**Table of shear modulus, Poisson's ratio, minimum optical phonon frequency and lattice parameter c for crystals of space group P-31m**

Calculations with SevenNet-0 in SevenNet 0.13.0 gave the shear modulus, Poisson's ratio, minimum optical phonon frequency and lattice parameter c listed here for 8 crystals of space group P-31m.

| crystal | shear modulus (GPa) | Poisson's ratio | min. optical phonon at Γ (cm⁻¹) | c (Å) |
|---|---|---|---|---|
| ZrGe2O6 | 100 | 0.29 | 165.19 | 4.6204 |
| Hg2SnF6 | 9 | 0.30 | −72.76 | 5.2101 |
| Nb6CN2 | 67 | 0.38 | 117.58 | 5.0257 |
| Cu5Pb2O6 | 11 | 0.45 | 43.52 | 6.0813 |
| V6CN2 | 72 | 0.39 | 133.14 | 4.5707 |
| NiSb2O6 | 57 | 0.30 | 99.97 | 4.5263 |
| Ta6CN2 | 80 | 0.37 | 89.08 | 4.9835 |
| Nb6PC5 | 40 | 0.42 | 45.62 | 5.4799 |

The minimum optical phonon frequency ranged from −72.76 cm⁻¹ for Hg2SnF6 to 165.19 cm⁻¹ for ZrGe2O6. A higher shear modulus tended to go with a higher minimum optical phonon frequency.

One exception was Ta6CN2: its shear modulus was higher than that of Nb6CN2 (80 GPa against 67 GPa), yet its minimum optical phonon frequency was lower (89.08 cm⁻¹ against 117.58 cm⁻¹). The series V6CN2 133.14 cm⁻¹, Nb6CN2 117.58 cm⁻¹, Ta6CN2 89.08 cm⁻¹ differed in one element only, taken down a group, and the minimum optical phonon frequency fell throughout. Where the table showed a negative phonon frequency, this stood for an imaginary frequency, and the structure was therefore not stable in this form.